Results for films with (0001) faces that contain copper: work function, mean nearest-neighbour distance and surface energy

Below are 6 films with (0001) faces that contain copper, each with its work function, mean nearest-neighbour distance and surface energy as calculated with PBE in VASP.

\begin{tabular}{lrrrrr}
\hline
crystal & crystal structure & film & work function (eV) & mean nearest-neighbour distance (Å) & surface energy (J/m²) \\
\hline
CoCu2(0001) & P-3m1 & 19.0 Å & 4.870 & 2.5201 & 1.42 \\
AlCu4(0001) & R-3m & 10.4 Å & 4.765 & 2.5605 & 1.31 \\
Cu(0001) & P6\_3/mmc & 4.2 Å & 4.722 & 2.5555 & 1.26 \\
GaCu3(0001) & P6\_3/mmc & 8.5 Å & 4.699 & 2.6095 & 1.07 \\
Cu3Sn(0001) & P6\_3/mmc & 8.6 Å & 4.410 & 2.6418 & 0.87 \\
Al3Cu2(0001) & P-3m1 & 5.1 Å & 4.333 & 2.5064 & 1.10 \\
\hline
\end{tabular}

Crystals with a larger work function mostly have a higher surface energy as well. Counter to this tendency, the surface energy of GaCu3(0001) (1.07 J/m²) is lower than that of Al3Cu2(0001) (1.10 J/m²), even though the work function of GaCu3(0001) is larger (4.699 eV vs 4.333 eV). Of all entries, CoCu2(0001) reaches the largest work function (4.870 eV), while Al3Cu2(0001) shows the smallest (4.333 eV).